**Calculated band gap, ionisation energy and electron affinity for films with (11-20) faces**

Below are the band gap, ionisation energy and electron affinity for 12 films with (11-20) faces. All values come from rSCAN calculations that I ran in GPAW. Before these calculations, all structures had been relaxed with PBEsol.

| crystal | crystal structure | film | band gap (eV) | ionisation energy (eV) | electron affinity (eV) |
|---|---|---|---|---|---|
| AlP(11-20) | wurtzite | 11.6 Å | 2.136 | 6.109 | 3.97 |
| Ge(11-20) | P6_3/mmc | 4.0 Å, H-capped | 3.018 | 5.647 | 2.63 |
| AlWN2(11-20) | P3m1 | 5.9 Å | 0.450 | 3.926 | 3.48 |
| CsNbF6(11-20) | R-3 | 12.0 Å | 5.953 | 10.013 | 4.06 |
| Si2Ge(11-20) | P3m1 | 3.9 Å, H-capped | 2.389 | 5.241 | 2.85 |
| CuH(11-20) | wurtzite | 7.1 Å | 0.983 | 4.671 | 3.69 |
| In2SbAs(11-20) | P3m1 | 8.9 Å | 1.251 | 5.175 | 3.92 |
| SiGe(11-20) | R-3m | 7.9 Å, H-capped | 1.440 | 4.787 | 3.35 |
| In2CS(11-20) | R3m | 7.6 Å | 0.784 | 5.120 | 4.34 |
| GaP(11-20) | wurtzite | 5.7 Å | 1.331 | 5.973 | 4.64 |
| CuCl(11-20) | wurtzite | 9.3 Å | 1.651 | 5.408 | 3.76 |
| Zn3Te2S(11-20) | P3m1 | 6.2 Å | 2.062 | 5.722 | 3.66 |

In general, a higher ionisation energy goes with a larger band gap in this set, with some exceptions. I find that GaP(11-20) and Si2Ge(11-20) break the tendency. GaP(11-20) has the higher ionisation energy (5.973 eV to 5.241 eV), while its band gap, 1.331 eV, is smaller than that of Si2Ge(11-20), 2.389 eV. CsNbF6(11-20) has the largest band gap in the table, at 5.953 eV, and AlWN2(11-20) the smallest band gap, at 0.450 eV.